Summary of mean nearest-neighbour distance and maximum atomic spin moment for crystals that contain oxygen

Listed below are 15 crystals that contain oxygen together with their mean nearest-neighbour distance and maximum atomic spin moment. These values were obtained from r2SCAN calculations in VASP. The values of mean atomic mass were taken from the formulas and are not outputs of the calculations.

| crystal | mean nearest-neighbour distance (Å) | mean atomic mass (u) | max. spin moment of an atom (μB) |
|---|---|---|---|
| Cu3Sn4O12 (Im-3) | 1.9176 | 45 | 0.227 |
| Cu2H3ClO3 (P2_1/m) | 1.3346 | 24 | 0.694 |
| In2CuSnO6 (P-6m2) | 2.0135 | 51 | 0.718 |
| BaCoO3 (P6_3/mmc) | 2.0638 | 49 | 0.797 |
| LuTiSi2O7 (C2/c) | 1.7167 | 36 | 0.899 |
| Ti3VO8 (Cm) | 1.8378 | 27 | 0.979 |
| VTeO4 (P2_1/c) | 1.8435 | 40 | 1.035 |
| HfVO4 (P-42_1m) | 1.9472 | 49 | 1.084 |
| Ta2NiO6 (Cmmm) | 1.9521 | 57 | 1.671 |
| MgFeO2 (C2/m) | 2.0812 | 28 | 3.617 |
| FeRuBi2O6 (C2/m) | 2.0294 | 67 | 4.001 |
| Mn3PtO (P-4m2) | 2.1855 | 75 | 4.102 |
| TaFePb2O6 (C2/m) | 2.1192 | 75 | 4.140 |
| Mn2CrO4 (C2/c) | 1.9492 | 32 | 4.369 |
| GdLuO3 (P3m1) | 2.2679 | 76 | 6.748 |

The maximum atomic spin moment ranges from 0.227 μB for Cu3Sn4O12 to 6.748 μB for GdLuO3. A tendency is apparent: where the maximum atomic spin moment is larger, the mean nearest-neighbour distance is usually larger as well. One exception is VTeO4, compared with In2CuSnO6. Although the maximum atomic spin moment of VTeO4 is larger (1.035 μB against 0.718 μB), its mean nearest-neighbour distance (1.8435 Å) is smaller than that of In2CuSnO6 (2.0135 Å). The comparison of HfVO4 with BaCoO3 also runs counter to the tendency, since HfVO4 has a larger maximum atomic spin moment than BaCoO3, 1.084 μB against 0.797 μB, but its mean nearest-neighbour distance of 1.9472 Å is smaller than the 2.0638 Å found for BaCoO3. The 3 crystals that contain copper have a mean maximum atomic spin moment of 0.546 μB, compared with 2.787 μB for the remaining crystals. It should be kept in mind that these calculations do not show whether every crystal listed can be made. Some are known only on paper.